A table of mean nearest-neighbour distance, minimum direct gap and effective electron mass for crystals of space group Cm

Here we look at 11 crystals of space group Cm. Their mean nearest-neighbour distance, minimum direct gap and effective electron mass, as listed below, are results of calculations with PBE, performed in Quantum ESPRESSO 7.5. The mean atomic mass is included for comparison. It is fixed by the formula and is not a computed result.

```json
[
  {"crystal": "Ga4As3P", "mean nearest-neighbour distance (Å)": 2.437, "minimum direct gap (eV)": 0.460, "electron mass (mₑ)": 0.03, "mean atomic mass (u)": 66.83},
  {"crystal": "Li2CuTeS3I", "mean nearest-neighbour distance (Å)": 2.418, "minimum direct gap (eV)": 1.234, "electron mass (mₑ)": 0.39, "mean atomic mass (u)": 53.51},
  {"crystal": "MgZrTa2O8", "mean nearest-neighbour distance (Å)": 1.954, "minimum direct gap (eV)": 3.401, "electron mass (mₑ)": 1.45, "mean atomic mass (u)": 50.45},
  {"crystal": "AlGa3P4", "mean nearest-neighbour distance (Å)": 2.382, "minimum direct gap (eV)": 1.392, "electron mass (mₑ)": 0.19, "mean atomic mass (u)": 45.01},
  {"crystal": "Sc2AlGaIn2N6", "mean nearest-neighbour distance (Å)": 2.004, "minimum direct gap (eV)": 1.662, "electron mass (mₑ)": 0.24, "mean atomic mass (u)": 41.69},
  {"crystal": "Si10GeSn", "mean nearest-neighbour distance (Å)": 2.387, "minimum direct gap (eV)": 0.853, "electron mass (mₑ)": 0.27, "mean atomic mass (u)": 39.35},
  {"crystal": "Sc3Zn2GaO8", "mean nearest-neighbour distance (Å)": 1.999, "minimum direct gap (eV)": 2.679, "electron mass (mₑ)": 0.40, "mean atomic mass (u)": 33.10},
  {"crystal": "ZrSiN2O", "mean nearest-neighbour distance (Å)": 1.786, "minimum direct gap (eV)": 2.783, "electron mass (mₑ)": 1.27, "mean atomic mass (u)": 32.66},
  {"crystal": "Li2AsPS6", "mean nearest-neighbour distance (Å)": 2.185, "minimum direct gap (eV)": 1.658, "electron mass (mₑ)": 2.37, "mean atomic mass (u)": 31.21},
  {"crystal": "Al2SiGeO7", "mean nearest-neighbour distance (Å)": 1.713, "minimum direct gap (eV)": 3.509, "electron mass (mₑ)": 0.46, "mean atomic mass (u)": 24.24},
  {"crystal": "B4PN3", "mean nearest-neighbour distance (Å)": 1.626, "minimum direct gap (eV)": 0.965, "electron mass (mₑ)": 0.36, "mean atomic mass (u)": 14.53}
]
```

- Among these crystals, the minimum direct gap is largest for Al2SiGeO7 and smallest for Ga4As3P, with values of 3.509 eV and 0.460 eV respectively.
- When we compare effective electron mass and minimum direct gap, we find that the two tend to rise together: a larger effective electron mass mostly goes with a larger minimum direct gap.
- The trend does not hold for Li2CuTeS3I and Sc2AlGaIn2N6. Although the effective electron mass of Li2CuTeS3I is larger (0.39 mₑ compared with 0.24 mₑ), its minimum direct gap of 1.234 eV is smaller than the 1.662 eV of Sc2AlGaIn2N6.
- A further exception concerns Li2AsPS6 and Al2SiGeO7: Li2AsPS6 has the larger effective electron mass (2.37 mₑ against 0.46 mₑ), yet its minimum direct gap is smaller than that of Al2SiGeO7 (1.658 eV against 3.509 eV).
- If we separate the 4 crystals that contain oxygen from the rest, we find an average minimum direct gap of 3.093 eV for this group and 1.175 eV for the remaining crystals.